Table of elastic constant C44, volume per atom and elastic constant C33 for crystals of space group P-42m that contain nitrogen

We calculated the elastic constant C44, volume per atom and elastic constant C33 of 6 crystals of space group P-42m that contain nitrogen. The method was MACE-MPA-0, and the program was MACE.

<table>
<tr><th>crystal</th><th>C44 (GPa)</th><th>volume per atom (Å³)</th><th>C33 (GPa)</th></tr>
<tr><td>ScIn6BN8</td><td>64.2</td><td>14.2</td><td>170.19</td></tr>
<tr><td>Sc2Ga5InN8</td><td>76.9</td><td>12.9</td><td>176.94</td></tr>
<tr><td>AlIn6BN8</td><td>81.8</td><td>13.5</td><td>182.20</td></tr>
<tr><td>AlGaIn2N4</td><td>85.0</td><td>13.3</td><td>181.71</td></tr>
<tr><td>ScAl2GaN4</td><td>119.0</td><td>11.8</td><td>260.91</td></tr>
<tr><td>AlGaB2N4</td><td>170.2</td><td>8.3</td><td>385.23</td></tr>
</table>

Crystals with a larger volume per atom mostly have a lower elastic constant C44. There are exceptions. Among the departures from this tendency is AlIn6BN8. Its volume per atom of 13.5 Å³ exceeds the 12.9 Å³ of Sc2Ga5InN8, whereas its elastic constant C44 (81.8 GPa) is higher than the 76.9 GPa found for Sc2Ga5InN8.